**Calculated elastic constant C13 and Poisson's ratio of crystals of space group P4/mmm**

This table holds calculated elastic constant C13 and Poisson's ratio for 12 crystals of space group P4/mmm. The method is LDA, the program SIESTA 5.4.2.

| crystal | C13 (GPa) | Poisson's ratio |
|---|---|---|
| Zr2PC | 57.88 | 0.23 |
| NaLiBr2 | 12.78 | 0.25 |
| GaInSb2 | 28.30 | 0.37 |
| Sr2TiNbO6 | 102.64 | 0.26 |
| ZrHfN2 | 110.94 | 0.25 |
| ScAlAs2 | 40.23 | 0.27 |
| Ca2MgSbN | 41.73 | 0.18 |
| FeNi | 203.42 | 0.29 |
| ScAlN2 | 135.34 | 0.19 |
| YAlAs2 | 32.23 | 0.28 |
| BaSrNb2O6 | 101.46 | 0.28 |
| BaSrH4 | 24.17 | 0.25 |

FeNi has the highest elastic constant C13, 203.42 GPa, and NaLiBr2 the lowest, 12.78 GPa. The elastic constant C13 does not follow the Poisson's ratio in any clear way here.